## Crystals of space group C2/m: effective hole mass and density

For 13 crystals of space group C2/m, we calculated the effective hole mass and density. The calculations used LDA and were carried out in VASP. The mean atomic mass comes from the formula alone, not from the calculations.

```
crystal     mean atomic mass (u)  hole mass (mₑ)  density (g/cm³)
ZrHf2Se2S4                    82           0.456            6.198
Sc3Ga2N5                      34           0.474            5.541
Y6InBN8                       48           0.505            5.611
Si3SnO8                       28           1.287            5.281
Ge3SnO8                       39           1.293            6.531
La2YAlO6                      49           1.299            6.478
Li5AgCl6                      30           1.596            3.037
ZrHf3O8                       63           1.880            8.565
VCd2AsO7                      42           1.931            5.187
ScAlO3                        24           2.041            3.945
Lu2AlGaO6                     54           2.124            8.576
LaScO3                        46           2.148            5.541
Ti3SnO8                       33           2.230            5.111
```

The effective hole mass is largest for Ti3SnO8 (2.230 mₑ) and smallest for ZrHf2Se2S4 (0.456 mₑ). There is no clear link between the density and the effective hole mass in these crystals. The density of Y6InBN8 is 5.611 g/cm³, and that of LaScO3 is 5.541 g/cm³. These are nearly the same. The effective hole mass, 0.505 mₑ against 2.148 mₑ, is clearly not. Split the table in two. The 9 crystals that contain oxygen average 1.804 mₑ in effective hole mass, and the remaining ones average 0.758 mₑ.